Using SevenNet-l3i5 in SevenNet 0.13.0, the change in volume per atom and substitution energy were calculated for 8 manganese-doped crystals, and the results are tabulated below.

| crystal | crystal structure | defect | change in volume (%) | substitution energy (eV) |
|---|---|---|---|---|
| NbC | rock salt | Mn-doped, cell of 32 atoms | -1.08 | 2.379 |
| LiH | rock salt | Mn-doped, cell of 54 atoms | -1.07 | 1.006 |
| TiCr2 | cubic Laves | Mn-doped, cell of 24 atoms | -1.22 | 0.891 |
| ZnTe | zinc blende | Mn-doped, cell of 32 atoms | 0.37 | 0.662 |
| WMo | C2/m | Mn-doped, cell of 24 atoms | -0.97 | 0.592 |
| CdZnS2 | P3m1 | Mn-doped, cell of 32 atoms | 0.40 | 0.303 |
| In3CuAs2Te2 | P-4m2 | Mn-doped, cell of 32 atoms | 1.34 | 0.139 |
| CdS | Imm2 | Mn-doped, −1% biaxial strain in the (110) plane, cell of 32 atoms | -0.79 | -0.018 |

The substitution energy of Mn-doped NbC is the highest in the table, at 2.379 eV, and that of Mn-doped CdS the lowest, at -0.018 eV. On the whole, the change in volume per atom falls as the substitution energy rises. Compare Mn-doped CdZnS2 with Mn-doped CdS: the substitution energy is 0.303 eV against -0.018 eV, so higher for Mn-doped CdZnS2, while the change in volume per atom of Mn-doped CdZnS2 is larger, 0.40 % against -0.79 %.